### Table of maximum gap near the Fermi level and maximum atomic spin moment for point defects in crystals that contain gallium

Calculations with r2SCAN in VASP gave maximum gap near the Fermi level and maximum atomic spin moment for 12 point defects in crystals that contain gallium, as tabulated below.

| crystal | crystal structure | defect | max. gap near the Fermi level (eV) | max. spin moment of an atom (μB) |
|---|---|---|---|---|
| AlGa3O6 | R3 | Ga vacancy (site 2 of 3), cell of 39 atoms | 3.3 | 0.55 |
| CrGaO3 | R3c | Ga-on-Cr antisite, cell of 40 atoms | 2.5 | 2.90 |
| GaAlN2 | Cm | Ga vacancy (site 1 of 3), cell of 35 atoms | 2.1 | 0.49 |
| LaGaO3 | R-3c | 4.17% P | 1.9 | 0.30 |
| AlGa5N6 | R3 | 10% Fe | 1.7 | 3.90 |
| Ga2CdO4 | spinel | Cd-on-Ga antisite, cell of 28 atoms | 1.6 | 0.12 |
| NaGaSe2 | I4/mcm | Ga vacancy, cell of 31 atoms | 1.6 | 0.40 |
| Ga2TeS2 | I4_1md | 12.5% As | 1.3 | 0.39 |
| GaP | zinc blende | Zr-doped, cell of 32 atoms | 1.3 | 0.47 |
| ScAl2GaO6 | Imm2 | P-doped, cell of 40 atoms | 1.1 | 0.31 |
| GaSe | – | Se-on-Ga antisite, sheet, cell of 36 atoms | 1.0 | 0.27 |
| Ga2InP3 | I-4m2 | Pb-doped, cell of 30 atoms | 0.9 | 0.10 |

Maximum gap near the Fermi level and maximum atomic spin moment tend to rise together: where maximum gap near the Fermi level is larger, maximum atomic spin moment is usually larger. An exception: LaGaO3 with 4.17% P has a maximum gap near the Fermi level of 1.9 eV against 1.3 eV for Zr-doped GaP, so the larger value, but a maximum atomic spin moment of 0.30 μB against 0.47 μB, which is smaller. Of all entries, the Ga vacancy in AlGa3O6 shows the largest maximum gap near the Fermi level and Pb-doped Ga2InP3 the smallest: 3.3 eV against 0.9 eV.